**Crystals that contain sodium: mean nearest-neighbour distance, band gap and density**

I calculated the mean nearest-neighbour distance, band gap and density of 12 crystals that contain sodium with PBEsol, using Quantum ESPRESSO 7.5, and the table lists the results. The mean atomic mass in the table is not a result of the calculations. It follows directly from the formula.

```
crystal    structure  mean nearest-neighbour distance (Å)  band gap (eV)  density (g/cm³)  mean atomic mass (u)
Na3Y3Se5S         Cm                               2.8353          1.773            4.315                    64
Na9SbP2         Immm                               3.0175          0.524            2.395                    33
NaLiTa2O6        R32                               2.0205          3.010            7.178                    49
NaTl2RhF6      Fm-3m                               2.2115          1.671            7.087                    65
NaTaO3           R3c                               2.0550          2.712            7.044                    50
Rb2Na          P-3m1                               4.2900          0.000            1.596                    65
Na6CS          P-6m2                               2.6425          0.000            1.785                    23
KNaCl2        P4/mmm                               2.9851          4.696            2.073                    33
NaAgI2O6          Pc                               1.9149          2.124            4.833                    48
NaSr2OsS6      Fm-3m                               2.5395          0.000            4.380                    58
NaCu3S2         C2/m                               2.3441          0.250            4.866                    46
NaCl       rock salt                               2.8041          4.995            2.200                    29
```

I find the largest mean nearest-neighbour distance for Rb2Na and the smallest for NaAgI2O6, at 4.2900 Å and 1.9149 Å respectively. On the whole, the density is lower where the mean nearest-neighbour distance is larger. The tendency does not hold for Na9SbP2 and Na6CS: with 3.0175 Å the mean nearest-neighbour distance of Na9SbP2 is larger than the 2.6425 Å of Na6CS, while the density of Na9SbP2, 2.395 g/cm³, is higher than that of Na6CS, 1.785 g/cm³.